Crystals that contain zirconium, densities of states near the Fermi level

Values for densities of states near the Fermi level of 10 crystals that contain zirconium come from PBEsol calculations run in CP2K. The structures were relaxed with PBE beforehand. The mean atomic mass needs no calculation, just the formula.

```
crystal,structure,mean atomic mass (u),DOS within 0.2 eV of the Fermi level (states/eV per atom)
ZrTiFe2H2,Amm2,42,0.831
SrZrIn3Sn3,P4mm,110,0.547
ZrSiSnC,P3m1,63,0.403
ZrTiN2,Pmmn,42,0.379
ZrAg3B2,P6/mmm,73,0.359
ZrTiSi2Ge2,F222,57,0.356
ZrHf4CN4,R3m,87,0.309
ZrHf4N5,Immm,88,0.294
Zr4CN3,Pm-3m,52,0.292
Sr2ZrRuO6,I4/m,46,0.263
```

The highest density of states near the Fermi level belongs to ZrTiFe2H2 (0.831 states/eV per atom) and the lowest to Sr2ZrRuO6 (0.263 states/eV per atom). The mean atomic mass says little about the density of states near the Fermi level here. Split the table: the 3 crystals that contain titanium average 0.522 states/eV per atom in density of states near the Fermi level, the others 0.352 states/eV per atom.